## Point defects in crystals that contain fluorine and their substitution energy, change in volume per atom and maximum gap near the Fermi level

For 10 point defects in crystals that contain fluorine, we calculated the substitution energy, change in volume per atom and maximum gap near the Fermi level with PBEsol, running GPAW 26.7.0. Here is what came out.

<table>
<tr><th>crystal</th><th>crystal structure</th><th>defect</th><th>substitution energy (eV)</th><th>change in volume (%)</th><th>max. gap near the Fermi level (eV)</th></tr>
<tr><td>VF2</td><td>P4_2/mnm</td><td>H-doped, +0.5% biaxial strain in the (001) plane, cell of 24 atoms</td><td>4.1</td><td>-1.243</td><td>0.44</td></tr>
<tr><td>CaCrF4</td><td>I4/mcm</td><td>H-doped, cell of 24 atoms</td><td>4.5</td><td>-0.699</td><td>1.56</td></tr>
<tr><td>Cd2HgF6</td><td>P-3m1</td><td>In-doped, cell of 36 atoms</td><td>-1.0</td><td>0.638</td><td>1.73</td></tr>
<tr><td>Ba2BrClF2</td><td>P4mm</td><td>Se-doped, cell of 24 atoms</td><td>3.4</td><td>1.275</td><td>3.53</td></tr>
<tr><td>KGaF4</td><td>I-4m2</td><td>In-doped, cell of 30 atoms</td><td>0.7</td><td>1.427</td><td>4.57</td></tr>
<tr><td>Cs3RbF4</td><td>Pm-3m</td><td>Ba-doped, cell of 32 atoms</td><td>0.3</td><td>3.473</td><td>4.94</td></tr>
<tr><td>BaF2</td><td>fluorite</td><td>Pb-doped, cell of 24 atoms</td><td>4.7</td><td>-1.694</td><td>5.76</td></tr>
<tr><td>CaF2</td><td>fluorite</td><td>O-doped, cell of 24 atoms</td><td>4.6</td><td>0.635</td><td>5.97</td></tr>
<tr><td>YF3</td><td>ReO3 type</td><td>In-doped, cell of 32 atoms</td><td>6.5</td><td>-1.551</td><td>6.04</td></tr>
<tr><td>KHF2</td><td>I4/mcm</td><td>Ca-doped, cell of 32 atoms</td><td>1.0</td><td>2.356</td><td>6.69</td></tr>
</table>

- As a rough rule here, the higher the substitution energy, the smaller the change in volume per atom.
- The trend does not hold for Ca-doped KHF2 compared with In-doped Cd2HgF6. With 1.0 eV against -1.0 eV, Ca-doped KHF2 has the higher substitution energy, but its change in volume per atom of 2.356 % is larger than that of In-doped Cd2HgF6, which is 0.638 %.
- Likewise, O-doped CaF2 has a higher substitution energy than H-doped VF2 (4.6 eV and 4.1 eV), while its change in volume per atom is larger, with 0.635 % for O-doped CaF2 and -1.243 % for H-doped VF2.

All defects here are neutral. Their energies refer to atoms exchanged with the pure elements.